## Crystals of two elements: volume per atom and density

For 14 crystals of two elements, the volume per atom and density were calculated with r2SCAN using the unnamed code, and the results are collected in the table below. Mean atomic masses are included for reference. They are fixed by the composition and do not come from the calculations.

```
crystal     structure  mean atomic mass (u)  volume per atom (Å³)  density (g/cm³)
PbSe        NiAs type                143.09                  29.9              8.0
PbS            Cmc2_1                119.63                  27.7              7.2
TiN         rock salt                 30.94                   9.5              5.4
CuAu           P4/mmm                130.26                  14.5             14.9
HfMo             Cmmm                137.22                  18.2             12.5
Al2O3        corundum                 20.39                   8.5              4.0
HfSi      zinc blende                103.29                  27.6              6.2
Ca2C     antifluorite                 30.72                  20.4              2.5
Sr3Y         P6_3/mmc                 87.94                  48.3              3.0
Al3Cu2           C2/m                 41.61                  14.5              4.8
HfB       zinc blende                 94.65                  17.9              8.8
LaC           WC type                 75.46                  19.7              6.4
ZnSe            I-4m2                 72.18                  22.8              5.3
Ca3Ti           Pm-3n                 42.03                  34.4              2.0
```

The highest density in the table belongs to CuAu (14.9 g/cm³). The lowest density belongs to Ca3Ti (2.0 g/cm³). There is a general tendency for the density to be higher where the mean atomic mass is higher, although the pattern is not strict. Sr3Y and TiN illustrate an exception: the mean atomic mass of Sr3Y (87.94 u) is higher than that of TiN (30.94 u), but the density of Sr3Y (3.0 g/cm³) is lower than that of TiN (5.4 g/cm³). Although its atoms are heavier, Sr3Y is the less dense of the two because they take up more room, 48.3 Å³ per atom against 9.5 Å³ for TiN. The 3 crystals that contain hafnium have a mean density of 9.2 g/cm³, against 5.8 g/cm³ for the rest.